I computed the effective hole mass, effective electron mass and mean nearest-neighbour distance of 16 crystals that contain mercury at the PBE level with the unnamed plane-wave code, and the table below summarizes the values. The column with the mean atomic mass is determined by the formula of each crystal rather than by the calculations.

| crystal | hole mass (mₑ) | mean atomic mass (u) | electron mass (mₑ) | mean nearest-neighbour distance (Å) |
|---|---|---|---|---|
| CaHgGeSe3 (P-6) | 0.9 | 92 | 1.53 | 2.65 |
| HgTe (P3_221) | 0.7 | 164 | 0.53 | 2.74 |
| Hg2SnF6 (P-31m) | 0.9 | 70 | 0.39 | 2.37 |
| Be3HgSeS3 (P3m1) | 0.7 | 50 | 0.30 | 2.18 |
| Mg4ZnHgSe2S4 (Cm) | 0.6 | 54 | 0.21 | 2.47 |
| Be2CdHgS4 (P3m1) | 0.6 | 57 | 0.19 | 2.22 |
| Mg3HgSeS3 (P3m1) | 0.5 | 56 | 0.18 | 2.50 |
| Mg3ZnHg2S6 (P3m1) | 0.5 | 61 | 0.16 | 2.46 |
| HgSnPb4Se6 (P-3m1) | 0.3 | 135 | 0.13 | 3.04 |
| Zn5HgSe2S4 (Cm) | 0.3 | 68 | 0.12 | 2.40 |
| Cd7HgSe2S6 (Cm) | 0.2 | 84 | 0.08 | 2.58 |
| Hg4GeSnSe8 (C2) | 0.1 | 116 | 0.06 | 2.56 |
| Zn3HgTe2SeS (Cm) | 0.1 | 95 | 0.05 | 2.51 |
| Zn3Cd4HgSe8 (Cm) | 0.1 | 92 | 0.05 | 2.56 |
| ZnCd4HgSe5S (P1) | 0.2 | 95 | 0.05 | 2.57 |
| Zn3CdHgSe5 (Imm2) | 0.1 | 90 | 0.05 | 2.53 |

As a rule, though with some exceptions, I find a larger effective hole mass for crystals whose effective electron mass is larger. This does not hold for Hg4GeSnSe8 and ZnCd4HgSe5S. Although the effective electron mass of Hg4GeSnSe8 is larger (0.06 mₑ compared with 0.05 mₑ), its effective hole mass of 0.1 mₑ is smaller than the 0.2 mₑ of ZnCd4HgSe5S.